Films that contain antimony: work function and density of states near the Fermi level

The table below lists the work function and density of states near the Fermi level of 7 films that contain antimony, calculated with r2SCAN+D3(BJ) in VASP 6.6.1. The structures used here had been relaxed beforehand with PBEsol.

```
crystal             crystal structure                     film  work function (eV)  DOS within 0.2 eV of the Fermi level (states/eV per atom)
AlInSbN(11-20)                   P3m1                    9.7 Å                4.47                                                        0.1
Al2BSbAs2(010)                      –  11 Å, Sb at the surface                3.89                                                        0.1
Rb2SbCl6(111)                       –  12 Å, Rb at the surface                5.27                                                        0.4
CsRbSbCl6(111)                      –  12 Å, Cs at the surface                5.08                                                        0.4
InSb2P3(11-20)                  P-6m2                    9.2 Å                4.42                                                        0.3
In6Sb4As5P5(11-20)                  –  10 Å, Sb at the surface                4.79                                                        0.6
GaInSbN(11-20)                    R3m                    9.7 Å                4.36                                                        0.1
```

The largest work function in the table was found for Rb2SbCl6(111), at 5.27 eV. The smallest work function was that of Al2BSbAs2(010), at 3.89 eV. As a tendency, a larger work function went with a higher density of states near the Fermi level in this table. Comparing Rb2SbCl6(111) with In6Sb4As5P5(11-20) gave an exception. Rb2SbCl6(111) had a larger work function, 5.27 eV against 4.79 eV, and still a density of states near the Fermi level that was lower, 0.4 states/eV per atom against 0.6 states/eV per atom.